### Band gaps for crystals that contain magnesium

FLEUR MaX-R8.1 calculations with LDA give the band gaps listed here for 13 crystals that contain magnesium. The crystal structures were relaxed beforehand with r2SCAN. Mean atomic mass is fixed by the formula, so it is not a result of these calculations.

```
crystal               mean atomic mass (u)  band gap (eV)
La2Mg3Cd5 (Amm2)                        91            0.0
Y2Mg3Cd5 (Amm2)                         81            0.0
CaMgSe2 (C2/m)                          56            1.9
MgSn2TeO6 (Fm-3m)                       49            2.1
MgScGe (P6_3/mmc)                       47            0.0
MgPd4O8 (R-3m)                          44            0.0
Mg2Cu (antifluorite)                    37            0.0
Mg3CdO4 (Pm-3m)                         31            1.1
CaMgSi2P4 (I-4)                         31            1.2
MgZnO2 (R-3m)                           30            2.6
MgS (NiAs type)                         28            3.2
Mg5ZnO6 (Cmmm)                          24            2.8
MgO (rock salt)                         20            4.8
```

Among the 3 crystals that contain cadmium, the mean band gap is 0.4 eV. Among the others it is 1.9 eV. The mean atomic mass and the band gap tend to move in opposite directions: a higher mean atomic mass mostly comes with a smaller band gap. CaMgSe2 does not fit this trend. Its mean atomic mass is higher than that of Mg2Cu (56 u against 37 u), yet its band gap is larger (1.9 eV against 0.0 eV).